## Worked example: formation energy, density and band gap of crystals of space group Cmc2_1

In this example, 7 crystals of space group Cmc2_1 are compared. Their formation energy, density and band gap were calculated with PBEsol, using GPAW 26.7.0.

| crystal | formation energy (eV/atom) | density (g/cm³) | band gap (eV) |
|---|---|---|---|
| Mg3TeSe2 | -1.0808 | 3.50 | 2.386 |
| Mg2ZnSe2S | -1.0855 | 3.56 | 2.368 |
| MnS | -0.5111 | 3.73 | 1.117 |
| Mg2CdSe2S | -1.0468 | 3.81 | 2.049 |
| Mg2HgSe2S | -0.9147 | 4.71 | 1.533 |
| Pd3PtSi4 | -0.6461 | 8.86 | 0.000 |
| Pd3PtGe4 | -0.5244 | 10.51 | 0.000 |

The highest formation energy in the table is found for MnS (-0.5111 eV/atom), and the lowest formation energy for Mg2ZnSe2S (-1.0855 eV/atom). A higher formation energy mostly goes with a smaller band gap in this table, but not in every case. An exception to this tendency is formed by MnS and Pd3PtSi4. The formation energy of MnS is higher (-0.5111 eV/atom against -0.6461 eV/atom), yet its band gap (1.117 eV) is larger than that of Pd3PtSi4 (0.000 eV). For the 4 crystals that contain selenium, the formation energy averages -1.0319 eV/atom. The remaining crystals average -0.5605 eV/atom.